Calculations with revPBE in FLEUR supply the band gaps of the 12 crystals of four elements gathered in the following table. All structures had first been relaxed with PBE. The mean atomic mass in the table is not a result of the calculations but follows from the formula.

```
crystal,band gap (eV),mean atomic mass (u)
Sc2AlGaO6 (R3),4.604,28
GaBSbN3 (P3m1),0.000,41
ScAlIn2N4 (P2/m),0.781,45
MgVAsP (P-6m2),0.000,45
LiCrAsBr (P3m1),0.513,53
Ba2ZrSnO6 (P4/mmm),2.079,58
ZrHfTi2N2 (Pm),0.000,66
Ni2PdPtSi4 (Pm),0.000,66
TiSnPb2O6 (Pmm2),1.926,68
BaSrHf2O6 (P4/mmm),3.723,68
KHf2BiO6 (P4/mmm),2.148,70
Cs2InAuBr6 (Fm-3m),0.000,106
```

Within this set, knowing the mean atomic mass gives no clear indication of the band gap. For the 5 crystals that contain oxygen, the band gap averages 2.896 eV, whereas the other crystals average 0.185 eV.